**Worked example with point defects in crystals that contain cadmium and their substitution energy and maximum gap near the Fermi level**

For this exercise we took 8 point defects in crystals that contain cadmium and calculated their substitution energy and maximum gap near the Fermi level with LDA, using GPAW 26.7.0. The results are in the table.

| crystal | crystal structure | defect | substitution energy (eV) | max. gap near the Fermi level (eV) |
|---|---|---|---|---|
| ZnCdSn2O6 | R3 | Cu-doped, cell of 40 atoms | 2.2 | 0.461 |
| Zn2Cd3TeS4 | R3m | Be-doped, cell of 30 atoms | -0.3 | 0.519 |
| ZnCdSeS | P3m1 | Ga-doped, cell of 36 atoms | 0.9 | 0.923 |
| MgZn4CdO6 | P3m1 | S-doped, cell of 36 atoms | 2.4 | 0.598 |
| BaCdAsF | P4/nmm | In-doped, cell of 32 atoms | 0.8 | 0.451 |
| ZnCd3S4 | P-43m | Cu-doped, cell of 32 atoms | 1.3 | 0.961 |
| CdTe | zinc blende | Zn-doped, cell of 32 atoms | 0.0 | 0.622 |
| ZnCdTe2 | P-4m2 | Hg-doped, cell of 32 atoms | 0.4 | 0.684 |

Looking down the substitution energy column, we found the largest value for S-doped MgZn4CdO6 (2.4 eV) and the smallest for Be-doped Zn2Cd3TeS4 (-0.3 eV). In this set of crystals, the maximum gap near the Fermi level told us little about the substitution energy. We saw no clear pattern between them. The 3 crystals that contain tellurium had a mean substitution energy of 0.0 eV. For the other crystals the mean was 1.5 eV. In these calculations the defects carried no charge, and the energies assumed that atoms were exchanged with the pure elements.